For 10 crystals of space group R3m, the table reports the effective hole masses. These are calculated values: Quantum ESPRESSO was used with PBE+D3(BJ) throughout. The mean atomic mass in the table is not a result of the calculations. It follows directly from the chemical formula.

| crystal | hole mass (mₑ) | mean atomic mass (u) |
|---|---|---|
| Sb2Te2S | 0.15 | 106 |
| GaIn3Se2S2 | 0.22 | 80 |
| Ga2SeS | 0.30 | 63 |
| GaInS2 | 0.30 | 62 |
| Ga3P3H2 | 0.32 | 38 |
| Al2TeSe | 0.34 | 65 |
| Bi2Sb2Se3S3 | 0.36 | 99 |
| LiAsO3 | 1.97 | 26 |
| LiNO3 | 2.11 | 14 |
| LiPO3 | 2.38 | 17 |

There is a tendency, with some exceptions, for the mean atomic mass to be lower in crystals where the effective hole mass is larger. Not every pair follows the trend. Bi2Sb2Se3S3, whose effective hole mass is larger than that of GaInS2 (0.36 mₑ versus 0.30 mₑ), has a mean atomic mass of 99 u, which is higher than the 62 u found for GaInS2.